Crystals that contain oxygen: refractive index, birefringence and minimum direct gap

This table gives refractive index, birefringence and minimum direct gap for 9 crystals that contain oxygen, all values calculated with EV93 in VASP 6.6.1. The crystal structures were relaxed beforehand with r2SCAN.

| crystal | long-wavelength refractive index | birefringence, extraordinary less ordinary index | minimum direct gap (eV) |
|---|---|---|---|
| LiLaO2 (P6_3/mmc) | 1.836 | −0.2638 | 4.0 |
| Al2CuAgO4 (P-6m2) | 2.340 | −0.1888 | 2.0 |
| Sc2CuAgO4 (P-6m2) | 2.375 | −0.1183 | 2.4 |
| LaCuO2 (P6_3/mmc) | 2.157 | −0.1123 | 2.7 |
| La2ZnSiO6 (R-3) | 2.199 | −0.0315 | 4.3 |
| La2MgSiO6 (R-3) | 2.155 | −0.0167 | 4.3 |
| BaO (rock salt) | 2.003 | 0.0000 | 2.5 |
| Ba3Ta2O8 (R-3m) | 1.874 | 0.0375 | 5.4 |
| Sr3Ta2O8 (R-3m) | 1.839 | 0.0420 | 5.0 |

Of the crystals listed, Ba3Ta2O8 has the largest minimum direct gap (5.4 eV) and Al2CuAgO4 the smallest minimum direct gap (2.0 eV). Minimum direct gap and birefringence tend to rise together, a larger minimum direct gap mostly going with a higher birefringence. LiLaO2 departs from this: its minimum direct gap is larger than that of Sc2CuAgO4 (4.0 eV against 2.4 eV), yet its birefringence is lower (-0.2638 against -0.1183). Crystals that contain copper, 3 in number, average a minimum direct gap of 2.4 eV, the others 4.2 eV.